**Calculated minimum direct gap, electron affinity and ionisation energy for films that contain gallium**

Here we have 9 films that contain gallium, and for each of them the minimum direct gap, electron affinity and ionisation energy as calculated with LDA. The calculations were run in CP2K 2026.2. For the structures themselves we relied on a previous relaxation with PBE.

```
crystal             crystal structure    film  minimum direct gap (eV)  electron affinity (eV)  ionisation energy (eV)
AlGaS3(001)                      C2/m  20.6 Å                    1.421                   5.312                   6.520
Al3Ga2As2P3(100)                 Imm2   5.9 Å                    0.632                   5.149                   5.544
Ga5AsP4(100)                     Imm2   5.9 Å                    0.642                   5.073                   5.462
Al4GaSb2As3(11-20)                R3m   6.3 Å                    0.202                   4.992                   5.194
AlGaIn3As3N2(010)                  Cm   5.8 Å                    0.519                   4.615                   5.129
AlGa2P3(100)                     Imm2  11.7 Å                    1.446                   4.434                   5.581
Al2Ga2PN3(11-20)                 P3m1   6.6 Å                    1.198                   4.061                   5.260
Ga5As2P3(11-20)                   R3m   4.0 Å                    1.881                   3.872                   5.574
GaAlN2(100)                    Pmn2_1   9.5 Å                    2.302                   3.860                   6.162
```

The ionisation energy and the minimum direct gap tend to move together. A higher ionisation energy usually comes with a larger minimum direct gap, but not in every case. One exception is AlGaS3(001) compared with Ga5As2P3(11-20). Although the ionisation energy of AlGaS3(001) is higher, at 6.520 eV against 5.574 eV, its minimum direct gap of 1.421 eV is smaller than the 1.881 eV of Ga5As2P3(11-20). Among the crystals, 5 contain arsenic. Their mean minimum direct gap is 0.775 eV, whereas that of the others is 1.592 eV.